This brief covers 18 manganese vacancies. For each, it gives outward shift of the neighbours and maximum shift of a host atom. The values come from PET-OMat-S calculations run in UPET.

| crystal | crystal structure | defect | mean outward shift of neighbours (Å) | max. shift of a host atom (Å) |
|---|---|---|---|---|
| MnP | Pnma | Mn vacancy, cell of 31 atoms | -0.050 | 0.1 |
| TaMnB4 | R3m | Mn vacancy, +1% biaxial strain in the (0001) plane, cell of 23 atoms | -0.026 | 0.1 |
| MnPS3 | – | Mn vacancy, sheet, cell of 29 atoms | 0.105 | 0.2 |
| MnPd | CsCl type | Mn vacancy, cell of 31 atoms | -0.022 | 0.0 |
| MnRu3 | P6_3/mmc | Mn vacancy, cell of 23 atoms | -0.006 | 0.0 |
| BaMn2As2 | I4/mmm | Mn vacancy, cell of 24 atoms | -0.149 | 0.2 |
| MnAlAu2 | Heusler | Mn vacancy, cell of 31 atoms | -0.124 | 0.1 |
| ZrMnO3 | R3c | Mn vacancy, cell of 39 atoms | 0.183 | 0.3 |
| MnNi2Si | Heusler | Mn vacancy, cell of 31 atoms | -0.110 | 0.1 |
| MnFeNi | I4mm | Mn vacancy, cell of 53 atoms | -0.025 | 0.1 |
| MnS | R-3m | Mn vacancy, cell of 27 atoms | 0.064 | 0.1 |
| LaMnSi | P4/nmm | Mn vacancy, cell of 23 atoms | -0.258 | 0.4 |
| MnAlGe | P4/nmm | Mn vacancy, cell of 23 atoms | -0.044 | 0.1 |
| MnNi | CsCl type | Mn vacancy, cell of 31 atoms | -0.016 | 0.0 |
| MnZnF4 | Cmmm | Mn vacancy, cell of 23 atoms | 0.155 | 0.3 |
| Mn3Ga | I4/mmm | Mn vacancy (site 1 of 2), cell of 31 atoms | -0.026 | 0.1 |
| Mn2SeS | R-3m | Mn vacancy, cell of 27 atoms | 0.100 | 0.1 |
| Na2MnCl4 | Pbam | Mn vacancy, cell of 27 atoms | 0.195 | 0.3 |

- Knowing the maximum shift of a host atom of a crystal here says little about its outward shift of the neighbours.
- The Mn vacancy in Na2MnCl4 has the largest outward shift of the neighbours in the table: 0.195 Å. The Mn vacancy in LaMnSi has the smallest: -0.258 Å.
- Split the table by whether the crystals contain sulfur. The 3 that do average 0.090 Å in outward shift of the neighbours. The rest average -0.022 Å.